Values of band gaps were calculated for 9 crystals that contain beryllium using PBEsol in GPAW with local orbitals and are tabulated here. The crystal structures were relaxed with r2SCAN before these calculations. The mean atomic mass is not a calculated result but follows directly from the formula.

| crystal | structure | mean atomic mass (u) | band gap (eV) |
|---|---|---|---|
| BeSiN2 | I-42d | 16 | 3.44 |
| NaBeP | P6_3/mmc | 21 | 1.50 |
| Be2SeS | I-42d | 32 | 3.68 |
| NaBeAs | P6_3/mmc | 36 | 1.40 |
| Be2SiGeAsP3 | P1 | 36 | 0.73 |
| Zn2BeS3 | P3m1 | 39 | 2.67 |
| NaBeSb | P6_3/mmc | 51 | 1.00 |
| Be2SiGeAs4 | I-4 | 52 | 0.60 |
| Be2SiSnSb2As2 | P1 | 70 | 0.19 |

The band gap mostly decreases as the mean atomic mass increases, with some exceptions. One exception is Zn2BeS3 compared with NaBeAs. Its mean atomic mass of 39 u exceeds the 36 u of NaBeAs, while its band gap of 2.67 eV is larger than the 1.40 eV of NaBeAs. Of the crystals in the table, Be2SeS has the largest band gap, at 3.68 eV, and Be2SiSnSb2As2 has the smallest band gap, at 0.19 eV.

Calculations of this kind do not show whether all of these crystals can be made. Some of them exist only on paper.